Calculations with PBE+U in VASP gave the formation energy, band gap on the k-point mesh and maximum atomic spin moment shown here. The table contains 17 crystals that contain lithium. Gaps under 0.1 eV are given as zero. The mean atomic mass follows directly from the formula of each crystal.

```
crystal      structure  formation energy (eV/atom)  gap on the k-point mesh (eV)  max. spin moment of an atom (μB)  mean atomic mass (u)
LiMnInF6          P321                       -2.96                           2.9                               4.7                    32
Li5Mn3P4O16         Pm                       -2.63                           0.0                               4.6                    21
LiV3Mn2O8         C2/m                       -2.39                           1.1                               4.5                    28
Li2MgFeF7         Ima2                       -3.17                           4.0                               4.4                    21
LiFeOF2           C2/c                       -2.54                           2.7                               4.4                    23
Li3MnFe3O8        R-3m                       -1.95                           1.7                               4.3                    25
LiMnCuO2          Pnma                       -1.30                           0.0                               4.2                    31
Li2FeCuO3     P4_2/mnm                       -1.52                           0.0                               4.0                    26
LiMn3Cr4O12       Im-3                       -2.10                           0.0                               3.9                    29
Li3Fe4SbO8        C2/m                       -1.86                           2.0                               3.7                    31
Li4Mn3O8          R-3m                       -2.10                           1.4                               3.1                    21
Li2CoOF3          C2/m                       -2.53                           1.4                               3.0                    21
Li4Co3BiO8        C2/m                       -1.68                           0.0                               2.7                    34
Li2VAgF6        P2_1/c                       -2.81                           2.3                               1.9                    29
Li2V3GaO8         P2/c                       -2.45                           1.3                               1.8                    26
LiNi2Rh3O8          Cm                       -1.33                           0.0                               1.8                    40
Li3V6O16            Pm                       -2.38                           0.0                               0.9                    23
```

The band gap on the k-point mesh mostly falls as the formation energy rises. Crystals with a higher formation energy usually show a smaller band gap on the k-point mesh. Li3Fe4SbO8 and Li5Mn3P4O16 go against this tendency. Li3Fe4SbO8 has the higher formation energy of the two (-1.86 eV/atom against -2.63 eV/atom). Yet its band gap on the k-point mesh is larger (2.0 eV against 0.0 eV). A mean formation energy of -2.05 eV/atom holds for the 14 crystals that contain oxygen. The remaining crystals give a mean of -2.98 eV/atom.